### Computed density of states near the Fermi level and work function for a set of films with (001) faces

Listed below are the density of states near the Fermi level and work function of 9 films with (001) faces, each of them calculated at the PBEsol level with GPAW 26.7.0.

| crystal | crystal structure | film | DOS within 0.2 eV of the Fermi level (states/eV per atom) | work function (eV) |
|---|---|---|---|---|
| ZrGaH3(001) | Cmcm | 5.5 Å | 0.265 | 4.27 |
| HfSi2(001) | – | 9 Å, Hf at the surface | 0.341 | 4.39 |
| NbW2Si6(001) | Fmmm | 13.7 Å | 0.488 | 4.44 |
| MoGe(001) | P2_13 | 4.9 Å | 0.511 | 4.60 |
| MnS(001) | rock salt | 9.9 Å | 0.674 | 4.04 |
| ZrNi4As2(001) | P4_2/mnm | 5.6 Å | 0.881 | 4.55 |
| Fe2Co3(001) | C2/m | 4.0 Å | 0.992 | 4.43 |
| Nb(001) | bcc | 14.7 Å | 1.156 | 3.70 |
| RhRu2(001) | Cmcm | 6.4 Å | 1.394 | 5.21 |

For the crystals considered here, knowing the work function says little about the density of states near the Fermi level, as no consistent relation between them can be seen. Of all the crystals listed, RhRu2(001) shows the highest density of states near the Fermi level (1.394 states/eV per atom), while the lowest density of states near the Fermi level belongs to ZrGaH3(001) (0.265 states/eV per atom). HfSi2(001) and Fe2Co3(001) share almost the same work function (4.39 eV as against 4.43 eV), and yet the density of states near the Fermi level of HfSi2(001), 0.341 states/eV per atom, stands clearly apart from the 0.992 states/eV per atom of Fe2Co3(001).